Computed values of lattice parameter c, mean nearest-neighbour distance and formation energy for crystals of the WC type

Listed below are 11 crystals of the WC type with their lattice parameter c, mean nearest-neighbour distance and formation energy. The values were calculated in VASP at the rSCAN level. No calculation was needed for the mean atomic mass, which followed from the formula.

```
crystal   c (Å)  mean atomic mass (u)  mean nearest-neighbour distance (Å)  formation energy (eV/atom)
InN      2.9156                    64                                 2.36                       0.460
VN       2.6373                    32                                 2.05                      -1.390
MoN      2.8409                    55                                 2.18                      -0.466
NiCu     4.1071                    61                                 2.47                       0.052
WSi      3.4806                   106                                 2.51                      -0.049
WGe      3.5495                   128                                 2.57                       0.237
WN       2.9001                    99                                 2.19                      -0.195
NbN      2.8720                    53                                 2.23                      -1.396
WC       2.8391                    98                                 2.20                      -0.234
TaN      2.8860                    97                                 2.23                      -1.374
IrMo     4.4553                   144                                 2.74                      -0.210
```

In most cases, a larger mean nearest-neighbour distance went with a larger lattice parameter c. The tendency did not hold for NbN and WN. NbN had a mean nearest-neighbour distance of 2.23 Å and a lattice parameter c of 2.8720 Å, while WN had 2.19 Å and 2.9001 Å, so the larger mean nearest-neighbour distance came with the smaller lattice parameter c. The 6 crystals that contain nitrogen had a mean lattice parameter c of 2.8420 Å, the others one of 3.6863 Å.